**Calculated maximum atomic spin moment and density of states near the Fermi level of crystals with the cubic Laves structure**

The entries in the table are the maximum atomic spin moment and density of states near the Fermi level of 10 crystals with the cubic Laves structure, computed with WC in FLEUR. The atomic positions and cell shapes had already been relaxed with PBEsol before the present calculations. The column with the mean atomic mass is taken from the formula of each crystal rather than computed.

```
crystal  max. spin moment of an atom (μB)  DOS within 0.2 eV of the Fermi level (states/eV per atom)  mean atomic mass (u)
BaRh2                                0.00                                                      1.276                   114
HfCo2                                0.00                                                      1.330                    99
HfFe2                                1.70                                                      0.858                    97
Co2Mo                                0.47                                                      1.708                    71
NbFe2                                0.96                                                      1.336                    68
ScFe2                                1.55                                                      0.724                    52
LuFe2                                1.61                                                      0.861                    96
TiTa2                                0.45                                                      2.001                   137
DyAl2                                4.80                                                      4.818                    72
ScCo2                                0.61                                                      1.320                    54
```

If the crystals are sorted by mean atomic mass, their density of states near the Fermi level shows no clear pattern. The highest density of states near the Fermi level in the table belongs to DyAl2 (4.818 states/eV per atom), the lowest to ScFe2 (0.724 states/eV per atom). Among the entries, 4 crystals contain iron. Their density of states near the Fermi level averages 0.945 states/eV per atom, while the others average 2.075 states/eV per atom.